The table below covers 7 point defects in crystals that contain nickel. The maximum atomic spin moment and maximum shift of a host atom in it were calculated with PBE, using Quantum ESPRESSO 7.5.

```
crystal  crystal structure                                             defect  max. spin moment of an atom (μB)  max. shift of a host atom (Å)
Ni                     hcp                   O interstitial, cell of 37 atoms                              0.72                          0.145
MnNi3           Cu3Au type                   N interstitial, cell of 33 atoms                              3.26                          0.067
ZrNi5                F-43m                Ni-on-Zr antisite, cell of 24 atoms                              0.28                          0.065
Ni2Cu            CdI2 type                       Cu vacancy, cell of 26 atoms                              0.64                          0.042
MnNi6O8               R-3m  Mn-on-Ni antisite (site 2 of 2), cell of 30 atoms                              3.75                          0.026
VNiSi         half-Heusler                 V-on-Ni antisite, cell of 24 atoms                              0.56                          0.023
CoNiCu                P3m1                Ni-on-Co antisite, cell of 27 atoms                              1.77                          0.011
```

If you try to match maximum atomic spin moment against maximum shift of a host atom, nothing systematic comes out here. The maximum shift of a host atom spans from 0.011 Å for the Ni-on-Co antisite in CoNiCu up to 0.145 Å for the O interstitial in Ni.